Calculations with r2SCAN+D3(BJ) in the unnamed code provide the band gap, density and volume per atom of 13 crystals of three elements, which are given in the table below.

| crystal | structure | band gap (eV) | density (g/cm³) | volume per atom (Å³) |
|---|---|---|---|---|
| H3CF | P2_1/c | 7.73 | 1.3 | 8.9 |
| Y2Si2O7 | C2/m | 5.48 | 4.0 | 12.9 |
| MgSnO2 | Pm | 2.37 | 4.3 | 17.0 |
| ScInN2 | R-3m | 2.27 | 6.6 | 11.9 |
| TiSnO4 | I4_1md | 2.21 | 5.7 | 11.2 |
| ZnCd3Te4 | P-43m | 1.33 | 5.8 | 32.9 |
| Zr3HfS8 | P-4m2 | 1.17 | 4.8 | 20.4 |
| Mo4Te3Se5 | Pm | 0.86 | 7.2 | 22.4 |
| Zr4Se5S3 | P1 | 0.73 | 5.4 | 22.0 |
| NbWS4 | P-6m2 | 0.00 | 6.0 | 18.7 |
| MgCuBi | half-Heusler | 0.00 | 7.8 | 20.9 |
| WSiGe | Cmme | 0.00 | 11.2 | 14.0 |
| TaNbS4 | P-6m2 | 0.00 | 5.8 | 19.2 |

On the whole, the crystals with the larger band gap are those with the lower density. Compare ScInN2 with Zr4Se5S3. The band gap is larger for ScInN2 (2.27 eV, against 0.73 eV), while the density of ScInN2 is higher (6.6 g/cm³, against 5.4 g/cm³). Likewise, Mo4Te3Se5 has a larger band gap than TaNbS4, 0.86 eV as opposed to 0.00 eV, but its density of 7.2 g/cm³ is higher than that of TaNbS4, which is 5.8 g/cm³.